This table reports calculated maximum shift of a host atom and outward shift of the neighbours for 13 point defects in crystals that contain nitrogen. The calculations used PET-OMat-S in UPET.

```
crystal    crystal structure                                               defect  max. shift of a host atom (Å)  mean outward shift of neighbours (Å)
VMo3N4                 P-3m1   N vacancy (next to 3 Mo and 3 V), cell of 31 atoms                          0.046                                 0.021
GaIn7N8                 P3m1           In vacancy (site 1 of 7), cell of 47 atoms                          0.208                                 0.190
TiN                NiAs type                         Ti vacancy, cell of 47 atoms                          0.075                                 0.074
TiNb2MoN4               P3m1    Mo-on-Nb antisite (site 2 of 2), cell of 32 atoms                          0.031                                -0.025
YGa2N3                  P3m1                          Y vacancy, cell of 23 atoms                          1.670                                -0.030
Si5GeN8                 R-3m           Si vacancy (4-fold site), cell of 27 atoms                          0.222                                 0.175
TiMo3N4                P-6m2  N vacancy (next to 3 Mo and 3 Ti), cell of 31 atoms                          0.070                                 0.050
GaIn2N3                 P3m1            N vacancy (site 3 of 6), cell of 35 atoms                          0.303                                 0.043
Ga2AsN                  P3m1                          N vacancy, cell of 35 atoms                          1.765                                -0.253
CrMo3C2N2              P-6m2                    N-on-C antisite, cell of 32 atoms                          0.045                                -0.002
WMoN2               P6_3/mmc                          W vacancy, cell of 31 atoms                          0.190                                 0.016
Al4GaInN6                 Cm            N vacancy (site 5 of 6), cell of 35 atoms                          0.239                                -0.053
Nb2MoN3                 Cmcm                         Nb vacancy, cell of 35 atoms                          0.097                                 0.087
```

The table reveals no consistent connection between outward shift of the neighbours and maximum shift of a host atom. The maximum shift of a host atom of the N vacancy in Ga2AsN, 1.765 Å, is the largest maximum shift of a host atom in the set. At the other end lies the Mo-on-Nb antisite in TiNb2MoN4, with 0.031 Å.